## Minimum direct gaps of crystals of space group I-4

For 10 crystals of space group I-4 we calculated the minimum direct gaps with vdW-DF-cx in SIESTA 5.4.2, and the table collects those values. Before these calculations, the crystal structures had already been relaxed with PBEsol. The mean atomic mass isn't something we calculated. It follows directly from the formula.

| crystal | mean atomic mass (u) | minimum direct gap (eV) |
|---|---|---|
| SiGeO4 | 27 | 4.9 |
| BAsO4 | 25 | 4.8 |
| Hf2SiGeO8 | 49 | 4.6 |
| Zr2SiGeO8 | 34 | 4.2 |
| Si5GeN8 | 23 | 3.8 |
| HfSi5N8 | 31 | 3.4 |
| ZrSi5N8 | 25 | 3.3 |
| Mg2SiSnN4 | 31 | 2.6 |
| Si5CN8 | 19 | 2.5 |
| SiGeSn2O8 | 39 | 1.5 |

Knowing the mean atomic mass of a crystal in this table doesn't really tell you much about its minimum direct gap. Among these crystals, SiGeO4 has the largest minimum direct gap, 4.9 eV, while SiGeSn2O8 has the smallest, 1.5 eV.